Using LDA in the unnamed code, distance to the site's neighbours, maximum gap near the Fermi level and change in volume per atom were calculated for 7 point defects in crystals that contain magnesium, and the table gives the results.

| crystal | crystal structure | defect | mean distance to neighbours (Å) | max. gap near the Fermi level (eV) | change in volume (%) |
|---|---|---|---|---|---|
| MgSiO3 | R-3 | Sn-doped, cell of 70 atoms | 2.3132 | 3.4 | 2.56 |
| Mg2SeS | C2/m | Br-doped, −2.4% biaxial strain in the (11-20) plane, cell of 36 atoms | 2.7688 | 1.7 | 1.42 |
| MgO | rock salt | 6.25% Au | 2.2412 | 1.7 | 3.67 |
| KMgP | Cmme | Ca-doped, −4.5% biaxial strain in the (110) plane, cell of 24 atoms | 3.3956 | 1.6 | -0.66 |
| Mg6CdO7 | R-3m | 14.3% Cl | 2.7258 | 1.1 | 21.59 |
| Mg2ZnCd2HgTe6 | C2 | In-doped, cell of 36 atoms | 2.8169 | 0.7 | 0.97 |
| Mg5CdTe6 | C2 | Sb-doped, cell of 36 atoms | 3.0129 | 0.4 | 1.18 |

Crystals with a larger change in volume per atom mostly have a smaller distance to the site's neighbours, though not without exceptions. Against the trend, the distance to the site's neighbours of Mg6CdO7 with 14.3% Cl (2.7258 Å) is larger than that of Sn-doped MgSiO3 (2.3132 Å), even though the change in volume per atom of Mg6CdO7 with 14.3% Cl is larger, 21.59 % against 2.56 %. For the 3 crystals that contain oxygen, the mean distance to the site's neighbours comes to 2.4267 Å. The other crystals give a mean of 2.9985 Å. Looking at the distance to the site's neighbours alone, the range runs from 2.2412 Å for MgO with 6.25% Au to 3.3956 Å for Ca-doped KMgP.